Density, longitudinal speed of sound, Poisson's ratio and volume per atom in a set of crystals that contain silicon

For 11 crystals that contain silicon, the density, longitudinal speed of sound, Poisson's ratio and volume per atom were calculated with LDA using VASP, and the results are collected in the table below.

```
crystal,density (g/cm³),longitudinal speed of sound (km/s),Poisson's ratio,volume per atom (Å³)
Mg2SiGeO6 (R3),4.50,9.0,0.2544,9.05
SnSiO4 (Cmmm),5.98,8.6,0.2818,9.75
SiGeSnN4 (P2_1/m),5.11,7.2,0.3514,12.79
TaSi2C3 (I-4m2),6.61,7.1,0.3308,11.44
RuSi (P2_13),8.41,6.8,0.2981,12.75
RhSi (P2_13),8.62,6.7,0.3325,12.62
SiPbO4 (Cmmm),7.83,6.2,0.3772,10.58
SiGe2 (Pmn2_1),4.51,5.9,0.2149,21.29
BaSr2Al3Si3H3 (R3),3.58,5.7,0.1936,18.56
Si5GeSn2 (Pm),4.03,5.6,0.2661,23.20
Si4GeSn5 (Imm2),4.87,4.9,0.2441,26.54
```

Crystals with a higher density tend, on the whole, to have a higher Poisson's ratio as well. An exception is RuSi compared with SiGeSnN4: although the density of RuSi is higher (8.41 g/cm³ against 5.11 g/cm³), its Poisson's ratio is lower (0.2981 against 0.3514). The highest Poisson's ratio in the table belongs to SiPbO4 (0.3772). The lowest Poisson's ratio belongs to BaSr2Al3Si3H3 (0.1936).